Results for point defects in crystals that contain selenium: maximum shift of a host atom and outward shift of the neighbours

For each of 8 point defects in crystals that contain selenium, the table lists the maximum shift of a host atom and outward shift of the neighbours. These are computed values, obtained with Stillinger-Weber as implemented in LAMMPS 22 Jul 2025.

<table>
<tr><th>crystal</th><th>crystal structure</th><th>defect</th><th>max. shift of a host atom (Å)</th><th>mean outward shift of neighbours (Å)</th></tr>
<tr><td>Cd4HgTe4Se</td><td>Imm2</td><td>Hg-on-Cd antisite (next to 4 Te), cell of 30 atoms</td><td>0.008</td><td>−0.01</td></tr>
<tr><td>Cd2SeS</td><td>Pmn2_1</td><td>S-on-Se antisite, cell of 32 atoms</td><td>0.059</td><td>−0.06</td></tr>
<tr><td>Zn2SeS</td><td>P3m1</td><td>Se-on-S antisite (site 2 of 3), cell of 48 atoms</td><td>0.073</td><td>0.07</td></tr>
<tr><td>Zn2Cd2Se3S</td><td>Pm</td><td>S-on-Se antisite (site 3 of 3), cell of 32 atoms</td><td>0.077</td><td>−0.07</td></tr>
<tr><td>Zn5SeS4</td><td>I-4</td><td>Se-on-S antisite, cell of 30 atoms</td><td>0.094</td><td>0.07</td></tr>
<tr><td>ZnHgTeSe</td><td>R3m</td><td>Te-on-Se antisite, cell of 28 atoms</td><td>0.142</td><td>0.12</td></tr>
<tr><td>Zn2Cd2SeS3</td><td>P3m1</td><td>Cd-on-Zn antisite (site 3 of 4), cell of 48 atoms</td><td>0.166</td><td>0.13</td></tr>
<tr><td>Zn2HgTe2Se</td><td>Cm</td><td>Hg-on-Se antisite, +4.5% biaxial strain in the (10-10) plane, cell of 24 atoms</td><td>0.261</td><td>0.23</td></tr>
</table>

There is a tendency for the maximum shift of a host atom to be larger when the outward shift of the neighbours is larger. One exception is the Hg-on-Cd antisite in Cd4HgTe4Se. Its outward shift of the neighbours is larger than that of the S-on-Se antisite in Zn2Cd2Se3S (−0.01 Å against −0.07 Å), and still its maximum shift of a host atom, at 0.008 Å, is smaller than that of the S-on-Se antisite in Zn2Cd2Se3S, at 0.077 Å.